Maximum zone-centre phonon frequency without LO shift and density across a set of crystals of four elements

Here we look at 8 crystals of four elements. For each one, the maximum zone-centre phonon frequency without LO shift and density were computed with MACE-MPA-0, using MACE, and the results are collected in the table.

```
crystal	max. phonon at Γ, no LO shift (cm⁻¹)	density (g/cm³)
CoPd3SiGe3 (Pm)	274.39	8.5
AlInSbN (P3m1)	605.66	5.2
La2TiCuS6 (Fm-3m)	422.84	4.6
Sr2MnCoO5 (P4/mmm)	574.44	5.2
HfTi3C2N2 (Pmmm)	717.19	7.4
SrCaRu2O6 (I-42m)	620.01	5.8
Sc2BiBrO4 (P4/mmm)	474.92	4.9
Li4ZnRh2Pb (R3m)	385.88	6.9
```

If you look for a link between density and maximum zone-centre phonon frequency without LO shift here, you will not find a clear one. Scanning the maximum zone-centre phonon frequency without LO shift column, you will find the largest value for HfTi3C2N2, at 717.19 cm⁻¹, and the smallest for CoPd3SiGe3, at 274.39 cm⁻¹.